This table summarises the mean nearest-neighbour distance, Poisson's ratio and longitudinal speed of sound of 7 crystals of space group I4/mmm. The values are not measured but were calculated with PET-OMat-S+D3(BJ) in UPET.

| crystal | mean nearest-neighbour distance (Å) | Poisson's ratio | longitudinal speed of sound (km/s) |
|---|---|---|---|
| Cs5Sr2Sb3 | 3.7042 | 0.27 | 2.55 |
| Cs2Ca2BrCl5 | 2.9365 | 0.27 | 3.76 |
| Cs5Sr2Bi3 | 3.7666 | 0.27 | 2.21 |
| Cs2Ca2Br5Cl | 3.0231 | 0.26 | 3.29 |
| Sc2InN3 | 2.2221 | 0.23 | 7.84 |
| Mg4ZnO5 | 2.1040 | 0.22 | 8.63 |
| Sc2AlN3 | 2.0859 | 0.20 | 10.15 |

A crystal that stands first by longitudinal speed of sound stands last by mean nearest-neighbour distance, and this reversal holds throughout the table.